### Table of density and volume per atom for crystals of two elements

The data cover 11 crystals of two elements. Their density and volume per atom were computed in the unnamed plane-wave code at the PBE level. The mean atomic mass is not a result of the calculations. It follows from the formula.

| crystal | structure | density (g/cm³) | mean atomic mass (u) | volume per atom (Å³) |
|---|---|---|---|---|
| Zn2O3 | Fd-3m | 4.95 | 35.8 | 12.00 |
| HgSi4 | P4/mmm | 5.75 | 62.6 | 18.09 |
| BeS | P-42_1c | 2.27 | 20.5 | 15.05 |
| Y3Sc | Cu3Au type | 4.26 | 77.9 | 30.38 |
| CdS | CsCl type | 6.05 | 72.2 | 19.83 |
| NaSc | Fd-3m | 1.96 | 34.0 | 28.75 |
| Ta2Sn | cubic Laves | 12.87 | 160.2 | 20.67 |
| AlCu3 | Cmmm | 7.16 | 54.4 | 12.62 |
| Zn5O | P6/mmm | 4.26 | 57.1 | 22.29 |
| TaSi2 | I4/mmm | 8.89 | 79.0 | 14.77 |
| SbP3 | P31m | 2.04 | 53.7 | 43.80 |

The largest value of the density is 12.87 g/cm³, for Ta2Sn. The smallest is 1.96 g/cm³, for NaSc. The mean atomic mass and the density tend to rise together. Where the mean atomic mass is higher, the density is mostly higher too. Y3Sc and AlCu3 go against this tendency. Y3Sc has the higher mean atomic mass of the two (77.9 u against 54.4 u). Yet its density is lower (4.26 g/cm³ against 7.16 g/cm³). Heavier atoms would raise the density of Y3Sc. A larger volume per atom lowers it again. The volume per atom is 30.38 Å³ for Y3Sc and 12.62 Å³ for AlCu3. The volume wins, and Y3Sc is the less dense of the two. AlCu3 and SbP3 agree closely in mean atomic mass, with 54.4 u and 53.7 u. They differ clearly in density, with 7.16 g/cm³ and 2.04 g/cm³.

PBE usually gives volumes slightly larger than measured. Densities are therefore slightly too low.